### Table of maximum atomic spin moment and gap between filled and empty levels for point defects in crystals that contain boron

Here we collect the maximum atomic spin moment and gap between filled and empty levels of 8 point defects in crystals that contain boron. The values come from calculations with r2SCAN, run in GPAW 26.7.0. These calculations start from structures relaxed beforehand with PBEsol.

| crystal | crystal structure | defect | max. spin moment of an atom (μB) | gap between filled and empty levels (eV) |
|---|---|---|---|---|
| AgBC4N4 | P-43m | Al-doped, cell of 40 atoms | 0.306 | 1.634 |
| B6As | R-3m | Se-doped, cell of 28 atoms | 0.271 | 0.019 |
| AlB2N3 | P3m1 | 25% Si | 0.164 | 0.000 |
| GaBAsP | R3m | P vacancy, −1.2% biaxial strain in the (0001) plane, cell of 27 atoms | 0.127 | 0.247 |
| Ga3InB2P6 | P3m1 | P vacancy (site 1 of 6), cell of 35 atoms | 0.117 | 0.000 |
| LiBO2 | I-42d | 25% Zn | 0.111 | 0.000 |
| LaBN2 | P-1 | B interstitial, cell of 25 atoms | 0.083 | 0.417 |
| AlBP2 | P-4m2 | B interstitial, cell of 33 atoms | 0.055 | 0.199 |

We can split the table in two. The 3 crystals that contain nitrogen average 0.684 eV in gap between filled and empty levels. The others average 0.093 eV. Knowing the maximum atomic spin moment of a crystal here says little about its gap between filled and empty levels.